### Computed lattice parameter a, band gap and density across crystals of space group Fd-3m that contain oxygen

We calculated the lattice parameter a, band gap and density for 15 crystals of space group Fd-3m that contain oxygen using PBE in SIESTA, and the results are gathered in the table. No calculation is behind the mean atomic mass. It is fixed by the composition given in the formula.

| crystal | a (Å) | band gap (eV) | mean atomic mass (u) | density (g/cm³) |
|---|---|---|---|---|
| Ta2Pb2O7 | 10.837 | 1.62 | 80.8 | 9.271 |
| La2Pt2O7 | 10.623 | 0.80 | 70.9 | 8.644 |
| La2Hf2O7 | 10.837 | 4.30 | 67.9 | 7.794 |
| Nb2Hg2O7 | 10.551 | 0.77 | 63.5 | 7.905 |
| Lu2Zr2O7 | 10.491 | 2.32 | 58.6 | 7.414 |
| La2Sn2O7 | 10.883 | 2.38 | 57.0 | 6.464 |
| Lu2Ge2O7 | 9.994 | 2.59 | 55.2 | 8.082 |
| Lu2Ti2O7 | 10.094 | 2.57 | 50.7 | 7.204 |
| CsAlO2 | 8.227 | 4.23 | 48.0 | 4.577 |
| In2Ge2O7 | 9.956 | 0.74 | 44.3 | 6.555 |
| Sc2Sn2O7 | 10.266 | 2.49 | 39.9 | 5.394 |
| Y2Ge2O7 | 10.080 | 2.63 | 39.6 | 5.644 |
| Ga2Ge2O7 | 9.644 | 0.58 | 36.1 | 5.875 |
| Ni3O4 | 8.149 | 0.00 | 34.3 | 5.894 |
| TiO2 | 8.381 | 3.27 | 26.6 | 1.802 |

At 10.883 Å, La2Sn2O7 tops the table in lattice parameter a, while Ni3O4 sits at the bottom with 8.149 Å. There is a general tendency for a higher mean atomic mass to go with a larger lattice parameter a. Do not expect it to hold for every pair. Compare La2Pt2O7 with La2Sn2O7. The mean atomic mass is 70.9 u for La2Pt2O7 and 57.0 u for La2Sn2O7, so La2Pt2O7 has the higher mean atomic mass. Even so, its lattice parameter a is smaller: 10.623 Å against 10.883 Å.

PBE usually gives volumes slightly larger than measured, and so densities slightly too low.